**Point defects in crystals that contain tellurium: maximum shift of a host atom, outward shift of the neighbours and maximum gap near the Fermi level**

The maximum shift of a host atom, outward shift of the neighbours and maximum gap near the Fermi level of 7 point defects in crystals that contain tellurium follow. They were calculated with the unnamed plane-wave code, using PBEsol.

```
crystal     crystal structure                                                                        defect  max. shift of a host atom (Å)  mean outward shift of neighbours (Å)  max. gap near the Fermi level (eV)
ZrHf2Te2S4                  –                                    Zr-on-Hf antisite, sheet, cell of 36 atoms                           0.02                                 0.020                               0.335
Pb8Te4Se3S               C2/m                              S-on-Se antisite (site 1 of 2), cell of 32 atoms                           0.06                                -0.058                               0.426
Cd3TeSe2               Cmc2_1                   Se-on-Cd antisite (next to 3 Se and 1 Te), cell of 36 atoms                           0.21                                 0.073                               0.523
Cd2TeSe                  C222  Cd-on-Te antisite, −3.6% biaxial strain in the (110) plane, cell of 32 atoms                           0.84                                -0.153                               0.575
ScBiSb2Te6                  –                      Bi-on-Te antisite (site 5 of 6), sheet, cell of 20 atoms                           0.10                                -0.072                               0.721
Zn2CdTe2S                  Cm                          Te vacancy (next to 1 Cd and 3 Zn), cell of 35 atoms                           1.41                                -0.170                               1.044
MgZn2Te3                   Cm                                    Te vacancy (site 1 of 6), cell of 35 atoms                           1.24                                -0.006                               1.402
```

The maximum gap near the Fermi level and the maximum shift of a host atom tend to rise together. A larger maximum gap near the Fermi level usually comes with a larger maximum shift of a host atom. An exception: the Bi-on-Te antisite in ScBiSb2Te6 has a larger maximum gap near the Fermi level than the Se-on-Cd antisite in Cd3TeSe2 (0.721 eV against 0.523 eV). Its maximum shift of a host atom is smaller all the same (0.10 Å against 0.21 Å). Of the crystals listed, 3 contain selenium. Mean maximum gap near the Fermi level: 0.508 eV. Mean for the remainder: 0.875 eV. The maximum gap near the Fermi level ranges from 0.335 eV for the Zr-on-Hf antisite in ZrHf2Te2S4 to 1.402 eV for the Te vacancy in MgZn2Te3.